I used CP2K with PBEsol to calculate the density of states near the Fermi level and surface energy for 11 films that contain aluminium. The table gives the values I obtained.

| crystal | crystal structure | film | DOS within 0.2 eV of the Fermi level (states/eV per atom) | surface energy (J/m²) |
|---|---|---|---|---|
| Al3CoRu2(100) | Cmmm | 4.1 Å | 1.471 | 2.587 |
| Al3CoRhRu(010) | Amm2 | 4.1 Å | 1.115 | 2.556 |
| Ti2NbAl3(10-10) | P-3m1 | 3.9 Å | 1.028 | 2.052 |
| TaAlCo2(110) | P4/mmm | 3.9 Å | 1.016 | 2.406 |
| Al2Co(001) | I4/mmm | 12.4 Å | 0.804 | 1.820 |
| TaAlRu2(110) | Heusler | 6.5 Å | 0.750 | 2.979 |
| MnAlGe(100) | P4/nmm | 7.7 Å | 0.618 | 1.558 |
| Al3NiCu(11-20) | P3m1 | 4.1 Å | 0.473 | 1.587 |
| Al3In(100) | I4/mmm | 8.4 Å | 0.451 | 0.779 |
| Al2Cu(101) | I4/mcm | 5.6 Å | 0.393 | 1.290 |
| Al3Ni2(0001) | P-3m1 | 4.9 Å | 0.344 | 1.821 |

The density of states near the Fermi level ranges from 0.344 states/eV per atom for Al3Ni2(0001) to 1.471 states/eV per atom for Al3CoRu2(100). As far as I can see, the density of states near the Fermi level tends to be higher where the surface energy is higher, with some exceptions. An example that breaks the pattern is TaAlRu2(110) compared with Ti2NbAl3(10-10). Its surface energy (2.979 J/m²) is higher than that of Ti2NbAl3(10-10) (2.052 J/m²), and still its density of states near the Fermi level (0.750 states/eV per atom) is lower than the 1.028 states/eV per atom of Ti2NbAl3(10-10).